# Calculated surface energy, electron affinity and minimum direct gap of films that contain silver

We consider here 17 films that contain silver, whose surface energy, electron affinity and minimum direct gap were computed with r2SCAN in the unnamed code and are listed in the table that follows.

| crystal | crystal structure | film | surface energy (J/m²) | electron affinity (eV) | minimum direct gap (eV) |
|---|---|---|---|---|---|
| Ag2SeO4(001) | Fddd | 9.4 Å | 0.38 | 5.3 | 1.254 |
| KAg2AsO4(100) | I-42m | 14.7 Å | 0.39 | 4.5 | 0.920 |
| Ag2O3(010) | Fdd2 | 9.7 Å | 1.25 | 6.5 | 0.504 |
| CoAgO2(11-20) | P6_3/mmc | 7.1 Å | 1.71 | 4.5 | 0.266 |
| LiAgF4(001) | P2_1/c | 8.1 Å | 0.25 | 7.7 | 1.514 |
| Ag2CO3(001) | P2_1/m | 14.8 Å | 0.53 | 5.4 | 1.191 |
| BaAgSeF(100) | P4/nmm | 8.6 Å | 0.62 | 2.2 | 1.612 |
| BaAgP(11-20) | P6_3/mmc | 11.1 Å | 0.83 | 2.9 | 0.524 |
| InAgS2(100) | Pna2_1 | 10.5 Å | 0.44 | 4.7 | 1.217 |
| TaAgS3(110) | Cmcm | 9.7 Å | 0.85 | 5.1 | 0.477 |
| CsAg3S2(100) | C2/m | 21.9 Å | 0.45 | 3.4 | 0.758 |
| Ag2S(100) | P4_32_12 | 4.5 Å | 0.43 | 4.3 | 0.801 |
| BaAgBi(11-20) | P6_3/mmc | 4.9 Å | 0.60 | 2.7 | 1.012 |
| Cs2YAgF6(110) | Fm-3m | 6.6 Å | 0.31 | 2.8 | 3.790 |
| BeAg2SnS4(100) | I-4 | 5.6 Å | 0.64 | 3.5 | 2.398 |
| AgCl(001) | rock salt | 11.1 Å | 0.23 | 4.1 | 2.733 |
| InCdAgSe3(010) | Cm | 8.5 Å | 0.32 | 4.3 | 1.476 |

There is a general tendency for the surface energy to be lower in those crystals whose minimum direct gap is larger. The tendency does not hold for BeAg2SnS4(100) and KAg2AsO4(100). Although the minimum direct gap of BeAg2SnS4(100) is larger (2.398 eV as against 0.920 eV), its surface energy of 0.64 J/m² is higher than the 0.39 J/m² of KAg2AsO4(100). The tendency is also broken by BaAgSeF(100) and Ag2S(100). Of the two, BaAgSeF(100) has the larger minimum direct gap, 1.612 eV as against 0.801 eV, while its surface energy (0.62 J/m²) is nonetheless higher than that of Ag2S(100) (0.43 J/m²).